Table of mean nearest-neighbour distance and density of states near the Fermi level for films that contain oxygen

Each of the 8 films that contain oxygen in the table was calculated with PBEsol in the unnamed plane-wave code, and the columns give the mean nearest-neighbour distance and density of states near the Fermi level that came out.

| crystal | crystal structure | film | mean nearest-neighbour distance (Å) | DOS within 0.2 eV of the Fermi level (states/eV per atom) |
|---|---|---|---|---|
| CuWO4(010) | P2/c | 5.5 Å | 1.858 | 0.2 |
| LiTiO2(11-20) | R-3m | 8.6 Å | 1.958 | 0.4 |
| TaNb2WO8(010) | Cmm2 | 10.5 Å | 1.954 | 0.4 |
| Ag2GeO3(100) | Pmmn | 4.6 Å | 1.884 | 0.5 |
| YWO4(010) | Cmmm | 13.8 Å | 1.996 | 0.5 |
| SrCu2O3(100) | Cmmm | 9.8 Å | 1.983 | 0.6 |
| Ba2IrO4(100) | I4/mmm | 10.0 Å | 2.177 | 0.8 |
| Sr2AlO4(001) | I4/mmm | 12.4 Å | 2.084 | 1.1 |

In the density of states near the Fermi level column the two ends are Sr2AlO4(001) and CuWO4(010): Sr2AlO4(001) has the highest density of states near the Fermi level with 1.1 states/eV per atom, and CuWO4(010) the lowest density of states near the Fermi level with 0.2 states/eV per atom. If you compare two crystals from the table, the one with the larger mean nearest-neighbour distance usually also has the higher density of states near the Fermi level. Compare LiTiO2(11-20) with Ag2GeO3(100). Although LiTiO2(11-20) has a larger mean nearest-neighbour distance (1.958 Å versus 1.884 Å), its density of states near the Fermi level is lower (0.4 states/eV per atom versus 0.5 states/eV per atom). The 3 crystals that contain tungsten have a mean density of states near the Fermi level of 0.4 states/eV per atom, the others one of 0.7 states/eV per atom.